**Crystals that contain barium compared by elastic constant C44, transverse speed of sound, mean nearest-neighbour distance and formation energy**

Here we collect 12 crystals that contain barium and list their elastic constant C44, transverse speed of sound, mean nearest-neighbour distance and formation energy. All values were calculated with PET-MAD-S 1.6, using UPET.

\begin{tabular}{lrrrr}
\hline
crystal & C44 (GPa) & transverse speed of sound (km/s) & mean nearest-neighbour distance (Å) & formation energy (eV/atom) \\
\hline
BaB6 (Pm-3m) & 99.8 & 5.112 & 1.95 & -0.53 \\
BaLiH3 (cubic perovskite) & 47.8 & 3.304 & 2.16 & -0.61 \\
BaBi2 (P6/mmm) & 8.0 & 1.106 & 3.39 & -0.72 \\
BaZnPdSb2 (P4/nmm) & 32.8 & 1.854 & 2.92 & -0.78 \\
BaCd2As2 (P-3m1) & 24.3 & 2.116 & 2.86 & -0.82 \\
BaPH (R3m) & 29.2 & 2.380 & 1.91 & -0.91 \\
BaAgAs (P6\_3/mmc) & 29.2 & 2.268 & 2.95 & -0.96 \\
BaLiBi (P-6m2) & 16.0 & 1.833 & 3.14 & -0.99 \\
BaAs (P-6m2) & 17.2 & 1.927 & 2.99 & -1.28 \\
BaNa4S2Cl2 (P4/mmm) & 6.5 & 1.996 & 2.78 & -1.73 \\
BaScGeF (P4/nmm) & 19.7 & 2.274 & 2.71 & -2.09 \\
BaSrF4 (P4/nmm) & 31.1 & 2.590 & 2.58 & -4.24 \\
\hline
\end{tabular}

On the whole, transverse speed of sound and elastic constant C44 move in the same direction here. Crystals with a higher transverse speed of sound mostly show a higher elastic constant C44. The tendency does not hold everywhere. Take BaScGeF and BaZnPdSb2: BaScGeF has the higher transverse speed of sound, 2.274 km/s against 1.854 km/s, but its elastic constant C44 of 19.7 GPa is lower than the 32.8 GPa of BaZnPdSb2.